Logged here are 9 crystals of space group R3m with their densities of states near the Fermi level, computed at the LDA level using VASP. The geometries used here come from an earlier relaxation with PBEsol. The mean atomic mass given in the table is simply taken from the formula of each crystal.

```
crystal     DOS within 0.2 eV of the Fermi level (states/eV per atom)  mean atomic mass (u)
HfVSiC                                                           0.81                  67.4
ZrVSiC                                                           0.77                  45.6
Sc2Al2SiC2                                                       0.55                  28.0
Si7Pb                                                            0.15                  50.5
TaSi4C5                                                          0.28                  35.3
Sc2Al2GeC2                                                       0.53                  34.4
Ga3Sb2N5                                                         0.18                  52.3
Li2Ga2CdSn                                                       0.36                  64.1
TiVSiC                                                           0.80                  34.7
```

In this table there is no clear relation between mean atomic mass and density of states near the Fermi level. Mean atomic mass hardly separates TaSi4C5 from TiVSiC (35.3 u and 34.7 u), whereas density of states near the Fermi level does so clearly (0.28 states/eV per atom and 0.80 states/eV per atom). Whether every crystal here can actually be made is not something these calculations tell us. Some are known only on paper.